Band gap and lattice parameter b of crystals of space group Pmma

The table below gives band gap and lattice parameter b for 6 crystals of space group Pmma. All values were obtained from r2SCAN+rVV10 calculations carried out in the unnamed plane-wave code.

| crystal | band gap (eV) | b (Å) |
|---|---|---|
| VWB4 | 0.00 | 3.12 |
| ZrTiO4 | 2.44 | 3.88 |
| WMoSe4 | 1.00 | 3.30 |
| WMoS4 | 0.99 | 3.17 |
| VCrB4 | 0.00 | 3.03 |
| TaVB4 | 0.00 | 3.17 |

The lattice parameter b and the band gap broadly rise together: a larger lattice parameter b usually goes with a larger band gap.